# Work function and density of states near the Fermi level of films with (100) faces

Below you'll find 10 films with (100) faces with their work function and density of states near the Fermi level. These are calculated values. The method was r2SCAN, run in the unnamed plane-wave code. Before these calculations, the structures were relaxed with PBEsol.

```json
[
  {"crystal": "InAgSe2(100)", "crystal structure": "P4/nmm", "film": "5.9 Å", "work function (eV)": 4.855, "DOS within 0.2 eV of the Fermi level (states/eV per atom)": 0.573},
  {"crystal": "SnSb(100)", "crystal structure": "I-4m2", "film": "14.9 Å", "work function (eV)": 4.251, "DOS within 0.2 eV of the Fermi level (states/eV per atom)": 0.460},
  {"crystal": "ZrTi4N5(100)", "crystal structure": "C2/m", "film": "17.5 Å", "work function (eV)": 3.845, "DOS within 0.2 eV of the Fermi level (states/eV per atom)": 0.368},
  {"crystal": "PtSnTe4(100)", "crystal structure": "C2/m", "film": "21.9 Å", "work function (eV)": 4.617, "DOS within 0.2 eV of the Fermi level (states/eV per atom)": 0.349},
  {"crystal": "ZrTiSi2Ge2(100)", "crystal structure": "C2", "film": "4.4 Å", "work function (eV)": 4.153, "DOS within 0.2 eV of the Fermi level (states/eV per atom)": 0.527},
  {"crystal": "MgNi2Ag2(100)", "crystal structure": "–", "film": "8 Å, Mg at the surface", "work function (eV)": 3.710, "DOS within 0.2 eV of the Fermi level (states/eV per atom)": 0.643},
  {"crystal": "LiSc(100)", "crystal structure": "P4/nmm", "film": "9.6 Å", "work function (eV)": 3.108, "DOS within 0.2 eV of the Fermi level (states/eV per atom)": 1.174},
  {"crystal": "Ti5NbN6(100)", "crystal structure": "C2/m", "film": "9.0 Å", "work function (eV)": 3.143, "DOS within 0.2 eV of the Fermi level (states/eV per atom)": 0.428},
  {"crystal": "TiIrSi2(100)", "crystal structure": "Pmn2_1", "film": "5.9 Å", "work function (eV)": 4.677, "DOS within 0.2 eV of the Fermi level (states/eV per atom)": 0.556},
  {"crystal": "ZrPtSi2(100)", "crystal structure": "Pmn2_1", "film": "4.1 Å", "work function (eV)": 4.465, "DOS within 0.2 eV of the Fermi level (states/eV per atom)": 0.415}
]
```

I see no clear relation between work function and density of states near the Fermi level in this table. The work function hardly differs between LiSc(100) and Ti5NbN6(100) (3.108 eV and 3.143 eV). The density of states near the Fermi level does: 1.174 states/eV per atom for LiSc(100), 0.428 states/eV per atom for Ti5NbN6(100).